**Calculated minimum direct gaps for crystals that contain selenium**

The table lists minimum direct gaps for 10 crystals that contain selenium, calculated with HSE06 in VASP. Before these runs, all structures were relaxed using rVV10. Unlike the other columns, the mean atomic mass needs no calculation: the formula fixes it.

<table>
<tr><th>crystal</th><th>structure</th><th>mean atomic mass (u)</th><th>minimum direct gap (eV)</th></tr>
<tr><td>MoSe2</td><td>R3m</td><td>84.63</td><td>1.903</td></tr>
<tr><td>SeC</td><td>P2_13</td><td>45.49</td><td>2.539</td></tr>
<tr><td>HfIn2Se3</td><td>P2_1/m</td><td>107.51</td><td>0.678</td></tr>
<tr><td>ZnPbSe2</td><td>P3m1</td><td>107.63</td><td>1.966</td></tr>
<tr><td>Sc2Ge2Se5</td><td>P-3m1</td><td>70.00</td><td>1.270</td></tr>
<tr><td>GeSnSe2</td><td>Pmc2_1</td><td>87.32</td><td>1.437</td></tr>
<tr><td>SnSe</td><td>Pnma</td><td>98.84</td><td>1.302</td></tr>
<tr><td>MoSe2</td><td>P6_3/mmc</td><td>84.63</td><td>1.842</td></tr>
<tr><td>Mo4Te7Se</td><td>Pm</td><td>113.00</td><td>1.192</td></tr>
<tr><td>WSe2</td><td>P6_3/mmc</td><td>113.93</td><td>1.937</td></tr>
</table>

No clear link between the minimum direct gap and the mean atomic mass is visible here. The minimum direct gap ranges from 0.678 eV for HfIn2Se3 to 2.539 eV for SeC.